### Calculated distance to the site's neighbours and change in volume per atom of point defects in crystals that contain germanium

Calculations with CP2K at the LDA level have now been completed for 9 point defects in crystals that contain germanium, and the table gives their distance to the site's neighbours and change in volume per atom.

| crystal | crystal structure | defect | mean distance to neighbours (Å) | change in volume (%) |
|---|---|---|---|---|
| Ti4Si7Ge | C2 | 14.3% Ga | 2.6784 | 1.9 |
| SiGe2 | I-4m2 | Sn-doped, cell of 30 atoms | 2.5440 | 1.5 |
| Si7Ge | Pm | Sn-doped, cell of 32 atoms | 2.5071 | 1.4 |
| Si7Ge3 | Cm | Sb-doped, cell of 30 atoms | 2.5596 | 1.2 |
| SiGe | P3m1 | 4.17% Sb | 2.5889 | 1.2 |
| SiGe5 | P3m1 | 10% Ga | 2.4365 | 0.1 |
| Si3Ge3Sn2 | R3m | 16.7% Ga | 2.5513 | -0.1 |
| Si3Ge2 | R3m | 16.7% B | 2.1458 | -7.8 |
| Si9Ge | Cm | 11.1% B | 2.0434 | -8.9 |

For change in volume per atom, the range runs from -8.9 % for Si9Ge with 11.1% B up to 1.9 % for Ti4Si7Ge with 14.3% Ga. Looking across the table, distance to the site's neighbours and change in volume per atom tend to rise together, although the trend is not strict. The trend does not hold for SiGe with 4.17% Sb and Sn-doped SiGe2. Although SiGe with 4.17% Sb has the larger distance to the site's neighbours (2.5889 Å against 2.5440 Å), its change in volume per atom is smaller: 1.2 % against 1.5 %.